### Density and volume per atom of crystals of three elements

For 18 crystals of three elements, density and volume per atom were calculated with r2SCAN using VASP and are tabulated below. The mean atomic mass is not calculated but follows from the formula.

\begin{tabular}{lrrrr}
\hline
crystal & structure & density (g/cm³) & mean atomic mass (u) & volume per atom (Å³) \\
\hline
KSn2I5 & I4/mcm & 4.71 & 113.9 & 40.133 \\
In4Bi3Sb & P-43m & 6.65 & 151.0 & 37.721 \\
Mg5Te4S & R3m & 3.52 & 66.4 & 31.299 \\
AlIn3As4 & P-43m & 5.17 & 83.9 & 26.928 \\
Al4SbAs3 & R3m & 3.86 & 56.8 & 24.447 \\
LaCdIr & P-62m & 10.66 & 147.8 & 23.028 \\
Cd4Se3S & P4/mmm & 6.65 & 89.8 & 22.445 \\
Li2AgBi & Cmcm & 6.30 & 82.7 & 21.808 \\
Ni3Pb2Se2 & R-3m & 9.46 & 106.9 & 18.777 \\
MnAuSi & half-Heusler & 8.66 & 93.3 & 17.887 \\
Ag3PO4 & P-43n & 6.38 & 52.3 & 13.611 \\
WMo3Si8 & C2/m & 7.19 & 58.0 & 13.393 \\
ScAlN2 & P-4m2 & 3.35 & 25.0 & 12.396 \\
Zr2BC2 & I4/mmm & 5.98 & 43.5 & 12.057 \\
TaNbCo6 & P4/mmm & 11.15 & 78.4 & 11.677 \\
ZrTi2N3 & P2/m & 6.06 & 38.2 & 10.459 \\
ZrTi3N4 & R-3m & 5.94 & 36.4 & 10.163 \\
AlMoN2 & P-3m1 & 6.82 & 37.7 & 9.185 \\
\hline
\end{tabular}

Crystals with a higher mean atomic mass mostly have a larger volume per atom. The trend does not hold for Ni3Pb2Se2 and Mg5Te4S. Ni3Pb2Se2 has the higher mean atomic mass, 106.9 u against 66.4 u, but its volume per atom is smaller, 18.777 Å³ against 31.299 Å³. Averaged over the 4 crystals that contain nitrogen, the volume per atom is 10.551 Å³. Over the others it is 22.515 Å³.